The table lists band gap, electron affinity and ionisation energy for 19 films that contain oxygen, calculated with HSE06@PBE in GPAW. All geometries come from an earlier relaxation with PBEsol.

| crystal | crystal structure | film | band gap (eV) | electron affinity (eV) | ionisation energy (eV) |
|---|---|---|---|---|---|
| Al2In2S5O(100) | C2 | 18.1 Å | 1.83 | 4.482 | 6.309 |
| Si6Sb2N4O3(010) | – | 8 Å, Sb at the surface | 2.18 | 2.362 | 4.546 |
| BaSnO2(010) | P2_1/c | 16.4 Å | 2.56 | 1.399 | 3.963 |
| SrCa3O4(010) | C2/m | 5.2 Å | 2.78 | 1.590 | 4.369 |
| ZnO(110) | zinc blende | 6.5 Å | 3.02 | 4.492 | 7.512 |
| GaInO3(0001) | R-3 | 14.1 Å | 3.30 | 4.168 | 7.470 |
| Mg2CdO3(010) | Immm | 6.7 Å | 3.35 | 2.864 | 6.218 |
| Ga3InO6(100) | – | 12 Å, In at the surface | 3.69 | 4.192 | 7.883 |
| Li2TaSbO6(11-20) | R-3 | 10.3 Å | 4.07 | 4.357 | 8.429 |
| MgO2(11-20) | R-3m | 7.9 Å | 4.24 | 1.670 | 5.912 |
| BaLa2ZrO6(001) | P2_1/c | 6.0 Å | 4.25 | 1.629 | 5.878 |
| Hf2In2O7(010) | C2/m | 13.5 Å | 4.27 | 3.983 | 8.252 |
| MgTa2O6(001) | P4_2/mnm | 9.2 Å | 4.60 | 4.278 | 8.874 |
| TaNbO5(010) | P2_1/m | 3.8 Å | 4.67 | 3.257 | 7.927 |
| HfO2(100) | – | 12 Å, O at the surface | 5.93 | 2.990 | 8.921 |
| SrWO4(001) | I4_1/a | 5.9 Å | 6.43 | 1.822 | 8.255 |
| NaClO3(001) | P2_1/m | 12.4 Å | 6.76 | 1.077 | 7.838 |
| CaSO4(110) | F-43m | 6.0 Å | 6.88 | 1.925 | 8.803 |
| NaClO4(001) | Cmcm | 14.2 Å | 7.57 | 1.394 | 8.968 |

- The band gap is largest for NaClO4(001), at 7.57 eV, and smallest for Al2In2S5O(100), at 1.83 eV.
- A larger band gap is mostly found in crystals whose ionisation energy is higher.
- Compare ZnO(110) and BaLa2ZrO6(001): the ionisation energy is higher for ZnO(110) (7.512 eV, against 5.878 eV), but the band gap is smaller (3.02 eV, against 4.25 eV).
- The tendency also fails for Li2TaSbO6(11-20) and NaClO3(001). With 8.429 eV against 7.838 eV, Li2TaSbO6(11-20) has the higher ionisation energy, while its band gap is smaller: 4.07 eV against 6.76 eV.